# Computed band gap, mean nearest-neighbour distance and surface energy of films that contain selenium

The following table summarizes calculated band gap, mean nearest-neighbour distance and surface energy for 11 films that contain selenium. The calculations employed PBEsol as implemented in VASP.

| crystal | crystal structure | film | band gap (eV) | mean nearest-neighbour distance (Å) | surface energy (J/m²) |
|---|---|---|---|---|---|
| Sb4Te3Se3(010) | C2/m | 4.2 Å | 1.3 | 2.6424 | 0.23 |
| TlCuSe2(110) | I-42d | 4.1 Å | 0.3 | 2.3890 | 0.30 |
| MgSe(10-10) | wurtzite | 3.7 Å | 3.1 | 2.4934 | 0.40 |
| Mg3TeSeS(11-20) | P3m1 | 10.6 Å | 2.1 | 2.5078 | 0.40 |
| Zn5TeSe2S2(100) | Imm2 | 6.0 Å | 1.4 | 2.3543 | 0.44 |
| MgCuSe2(100) | Pmn2_1 | 6.0 Å | 0.0 | 2.3801 | 0.45 |
| Sn3Te2Se(11-20) | P-3m1 | 6.5 Å | 0.0 | 2.9717 | 0.50 |
| InSe(010) | Pnnm | 22.1 Å | 0.0 | 2.6789 | 0.58 |
| Pb5Se2S3(11-20) | R-3m | 6.3 Å | 0.0 | 2.7802 | 0.61 |
| NaNbSe2(11-20) | P6_3/mmc | 3.5 Å | 0.0 | 2.6486 | 0.91 |
| OsSbSe(010) | P2_1/c | 6.3 Å | 0.2 | 2.4703 | 1.26 |

The highest surface energy in the table, 1.26 J/m², belongs to OsSbSe(010), and the lowest, 0.23 J/m², to Sb4Te3Se3(010). The data indicate an inverse tendency: where the surface energy is higher, the band gap is mostly smaller. One departure from the trend concerns OsSbSe(010) and MgCuSe2(100): the surface energy of OsSbSe(010) is higher (1.26 J/m² versus 0.45 J/m²), yet its band gap (0.2 eV) is larger than that of MgCuSe2(100) (0.0 eV).